Substitution energy, distance to the site's neighbours and change in volume per atom of point defects in crystals that contain silicon from calculation

The following table gives the substitution energy, distance to the site's neighbours and change in volume per atom for 9 point defects in crystals that contain silicon. These values come from PBE calculations carried out in VASP 6.6.1.

```
crystal     crystal structure                      defect  substitution energy (eV)  mean distance to neighbours (Å)  change in volume (%)
Si5Ge2C                   I-4  Mg-doped, cell of 32 atoms                       2.3                            2.537                   1.8
ZrHfTi2Si8                 Cm   W-doped, cell of 24 atoms                       2.0                            2.686                  −0.3
Si3GeC4                  P3m1   B-doped, cell of 32 atoms                       1.9                            1.966                   1.4
SiC                  wurtzite  Al-doped, cell of 36 atoms                       1.6                            1.993                   0.9
ZrSiC2                   P3m1  Sc-doped, cell of 32 atoms                       0.8                            2.173                  −0.5
CoNiSi4                  R-3m  Ge-doped, cell of 24 atoms                       0.7                            2.572                   1.2
Mg4SiGe                P4/mmm  Li-doped, cell of 24 atoms                       0.1                            2.764                  −0.5
Si4SnC5                  P3m1  Nb-doped, cell of 40 atoms                      −1.2                            2.055                  −1.0
SiGeO4               P2_12_12  Al-doped, cell of 24 atoms                      −2.2                            1.903                  −0.4
```

A higher substitution energy is, in most cases, accompanied by a larger change in volume per atom. W-doped ZrHfTi2Si8 departs from this trend. Its substitution energy is higher than that of Ge-doped CoNiSi4 (2.0 eV against 0.7 eV), yet its change in volume per atom is smaller (−0.3 % against 1.2 %). The highest substitution energy in the set belongs to Mg-doped Si5Ge2C, at 2.3 eV, while Al-doped SiGeO4 has the lowest substitution energy, at −2.2 eV. Defect energies are for neutral defects, with atoms exchanged with the pure elements.